Here we collect 15 crystals that contain mercury together with their density and mean nearest-neighbour distance. Every value was calculated with Stillinger-Weber, using LAMMPS.

| crystal | structure | density (g/cm³) | mean nearest-neighbour distance (Å) |
|---|---|---|---|
| ZnHgS2 | Pmc2_1 | 6.14 | 2.39 |
| ZnCdHg2S4 | Pm | 6.21 | 2.44 |
| Zn4HgTe2S3 | R3m | 5.64 | 2.45 |
| Zn2HgSe2S | I-4m2 | 6.13 | 2.45 |
| Zn2CdHg5Se4S4 | Amm2 | 6.98 | 2.48 |
| Cd5HgS6 | Cm | 5.31 | 2.53 |
| HgS | P4_2/mnm | 7.13 | 2.54 |
| CdHgSeS | Pmm2 | 6.67 | 2.56 |
| Hg6TeSe2S3 | Cm | 8.01 | 2.57 |
| Hg5Te2S3 | R3m | 7.99 | 2.59 |
| HgCdSe2 | R3m | 7.00 | 2.62 |
| Hg5TeSe4 | I-4m2 | 8.23 | 2.65 |
| CdHgTeSe | P3m1 | 7.03 | 2.67 |
| Hg2TeSe | Pmc2_1 | 8.19 | 2.68 |
| HgZnTe2 | P6_3mc | 7.01 | 2.68 |

As a rule of thumb, a larger mean nearest-neighbour distance goes with a higher density in this table, with some exceptions. Cd5HgS6 and ZnCdHg2S4 go against the tendency. Although the mean nearest-neighbour distance of Cd5HgS6 is larger (2.53 Å versus 2.44 Å), its density is lower than that of ZnCdHg2S4 (5.31 g/cm³ versus 6.21 g/cm³).